# Calculated values of elastic constant C12, density, elastic constant C44 and Young's modulus for a set of crystals that contain chromium

This table collects 12 crystals that contain chromium. Their elastic constant C12, density, elastic constant C44 and Young's modulus were calculated with UPET 0.3.1 at the PET-OMat-S level.

```
crystal	C12 (GPa)	density (g/cm³)	C44 (GPa)	Young's modulus (GPa)
TiTa2CrN4 (P3m1)	175.54	8.7	46.7	135
Hf2Ti2CrC5 (R-3m)	140.32	8.7	163.9	373
NbCrC2 (P-6m2)	150.97	7.0	177.6	465
NbCrWSi6 (I4mm)	133.60	6.8	167.5	340
NbCrC2 (P4/mmm)	178.38	6.8	95.5	321
YCrGe3 (P6_3/mmc)	134.03	6.5	39.5	42
ZrCrN2 (P-6)	165.00	6.5	88.6	250
CrCuSn2O6 (R3)	130.81	6.3	64.1	180
ZrTiCr2N4 (P4/mmm)	128.54	6.1	89.0	298
Sc2CrFeO6 (R3)	148.76	4.4	83.5	200
Cr3PO7 (R3m)	122.44	3.8	48.2	93
Li12CrMoN8 (P-4m2)	48.44	2.7	64.9	162
```

On the whole, density and elastic constant C12 rise together here: a higher density usually comes with a higher elastic constant C12. An example that goes the other way: the density of Hf2Ti2CrC5 (8.7 g/cm³) is higher than that of NbCrC2 (P4/mmm) (6.8 g/cm³), and still Hf2Ti2CrC5 has a lower elastic constant C12, 140.32 GPa compared with 178.38 GPa. If you sort by elastic constant C12, NbCrC2 (P4/mmm) comes out on top with 178.38 GPa, while Li12CrMoN8 sits at the bottom with 48.44 GPa.